**Calculated density of states near the Fermi level, distance to the site's neighbours and change in volume per atom for point defects in crystals that contain silicon**

The table below lists the density of states near the Fermi level, distance to the site's neighbours and change in volume per atom of 14 point defects in crystals that contain silicon, calculated with PBE in the unnamed code.

```
crystal,crystal structure,defect,DOS within 0.4 eV of the Fermi level (states/eV per atom),mean distance to neighbours (Å),change in volume (%)
ScZnSi,P-6m2,16.7% Ti,0.41,2.878,-2.350
Si2GeSn,R3m,"Ga-doped, cell of 28 atoms",0.12,2.440,-1.980
Pt2Si3,P6_3/mmc,"Fe-doped, cell of 30 atoms",0.31,2.373,-1.961
Si3GeSn2C4,P3m1,"N-doped, cell of 40 atoms",0.13,2.140,0.273
TiSi,Pnma,"As-doped, cell of 32 atoms",0.43,2.615,0.421
SiGe4Sn3,P3m1,"Mn-doped, cell of 32 atoms",0.16,2.587,0.483
Ti3WSi3Ge,Pm,16.7% Al,0.59,2.818,0.556
ZrWMo2Si4,Pmm2,"Ag-doped, cell of 32 atoms",0.53,2.604,0.669
Co2NiSi6,I4/mmm,"Cu-doped, cell of 36 atoms",0.23,2.397,0.689
HfTiSi2,Pmc2_1,"Ag-doped, cell of 32 atoms",0.41,2.779,1.010
Ti3TaSi3Ge,Pmm2,"In-doped, cell of 32 atoms",0.61,2.885,1.186
Ni5Pt3Si8,Pm,10% Pd,0.30,2.629,1.335
Si6GeC5,Cm,16.7% Ga,0.09,1.997,1.570
Ni3PdSi2Ge2,Pm,25% Bi,0.37,2.804,6.441
```

The crystals In-doped Ti3TaSi3Ge and Si6GeC5 with 16.7% Ga mark the two ends of the range in distance to the site's neighbours, with 2.885 Å and 1.997 Å, respectively. As a rule, though not without exceptions, a larger distance to the site's neighbours is accompanied by a higher density of states near the Fermi level. A counterexample is provided by Ni3PdSi2Ge2 with 25% Bi and Ag-doped ZrWMo2Si4. The former has the larger distance to the site's neighbours, 2.804 Å as opposed to 2.604 Å, but the lower density of states near the Fermi level, 0.37 states/eV per atom as opposed to 0.53 states/eV per atom. The 4 crystals that contain titanium have a mean distance to the site's neighbours of 2.774 Å, compared with 2.485 Å for the remaining ones. Although the distance to the site's neighbours of As-doped TiSi (2.615 Å) is close to that of Mn-doped SiGe4Sn3 (2.587 Å), the two differ clearly in density of states near the Fermi level, with 0.43 states/eV per atom against 0.16 states/eV per atom.